**Table: minimum direct gaps of crystals that contain nitrogen**

For 10 crystals that contain nitrogen, we calculated the minimum direct gaps with B3PW91, using VASP. The results are collected in the following table. The crystal structures had been relaxed with r2SCAN before these calculations. Unlike the other columns, the mean atomic mass is simply worked out from the formula.

| crystal | mean atomic mass (u) | minimum direct gap (eV) |
|---|---|---|
| ZnInNO (Pmc2_1) | 53 | 1.646 |
| HfGe5N8 (R-3m) | 47 | 2.598 |
| ZnGaNO (Pmc2_1) | 41 | 2.934 |
| Cd2SiGeN4 (I-4) | 48 | 3.241 |
| SiGe5N8 (R-3m) | 36 | 3.848 |
| Ba2SiGeN4 (I-4) | 54 | 4.175 |
| ZnAlNO (Pmc2_1) | 31 | 4.188 |
| Sr2SiGeN4 (I-4) | 41 | 5.178 |
| Mg2SiGeN4 (I-4) | 26 | 5.282 |
| Ca2SiGeN4 (I-4) | 30 | 5.392 |

On the whole, a higher mean atomic mass tends to come with a smaller minimum direct gap. This does not hold for Ba2SiGeN4 and HfGe5N8. The mean atomic mass of Ba2SiGeN4 is higher (54 u against 47 u), but its minimum direct gap of 4.175 eV is larger than the 2.598 eV of HfGe5N8. Going down the group in the series ZnAlNO 4.188 eV, ZnGaNO 2.934 eV, ZnInNO 1.646 eV, the minimum direct gap falls at every step.